**Density of states near the Fermi level and Fermi velocity for a set of crystals of two elements**

The table lists the density of states near the Fermi level and Fermi velocity of 11 crystals of two elements, calculated with PBE in FLEUR MaX-R8.1. All values refer to crystal structures that had been relaxed with PBEsol in an earlier step.

| crystal | structure | DOS within 0.2 eV of the Fermi level (states/eV per atom) | mean Fermi velocity (×10⁵ m/s) |
|---|---|---|---|
| BeAu | CsCl type | 0.2 | 13.2 |
| Ag3Sn | Cu3Au type | 0.3 | 11.8 |
| AlAs | rock salt | 0.4 | 7.4 |
| Al3Ni | R-3m | 0.3 | 6.9 |
| Pd2Si | antifluorite | 0.6 | 5.6 |
| Ag3Rh | P-6m2 | 0.7 | 4.7 |
| PbS | P4_2/mmc | 0.6 | 3.6 |
| ScV | CsCl type | 1.2 | 2.8 |
| VSe | wurtzite | 0.7 | 2.8 |
| TiGa | CsCl type | 1.3 | 2.6 |
| Zr3Sn | Fm-3m | 1.5 | 2.3 |

Zr3Sn and BeAu mark the two ends of the density of states near the Fermi level range, at 1.5 states/eV per atom and 0.2 states/eV per atom respectively. A higher density of states near the Fermi level is, for most entries, accompanied by a lower Fermi velocity. AlAs and Al3Ni run counter to this tendency. With 0.4 states/eV per atom, AlAs has a higher density of states near the Fermi level than Al3Ni with 0.3 states/eV per atom, but a higher Fermi velocity: 7.4 ×10⁵ m/s compared with 6.9 ×10⁵ m/s.